Band gap and maximum atomic spin moment of selected crystals that contain fluorine

Calculation setup: PBE, code Quantum ESPRESSO. The table gives band gap and maximum atomic spin moment for 10 crystals that contain fluorine.

| crystal | structure | band gap (eV) | max. spin moment of an atom (μB) |
|---|---|---|---|
| Na2CrFeF6 | C2/m | 0.00 | 3.3 |
| CsLiCuF4 | P4/mmm | 0.00 | 0.7 |
| Li2MnF6 | P4_2/mnm | 2.30 | 2.4 |
| LiIrF6 | R-3 | 0.00 | 0.9 |
| Rb2CrAgF6 | Fm-3m | 1.59 | 2.4 |
| LiMnF3 | P6_322 | 2.52 | 4.3 |
| MnFeF4 | Cmmm | 0.31 | 4.1 |
| LiMnF3 | R-3 | 2.63 | 4.2 |
| NiSnPF | P4/mmm | 0.00 | 0.7 |
| NiCuF4 | Cmmm | 0.00 | 1.6 |

There is a positive tendency between maximum atomic spin moment and band gap. Where the maximum atomic spin moment is larger, the band gap is mostly larger too. Compare MnFeF4 with Li2MnF6: maximum atomic spin moment 4.1 μB against 2.4 μB, so MnFeF4 has the larger maximum atomic spin moment. Its band gap, 0.31 eV, is still smaller than the 2.30 eV of Li2MnF6. Splitting the table, the 4 crystals that contain manganese average 1.94 eV in band gap, against 0.27 eV for all others.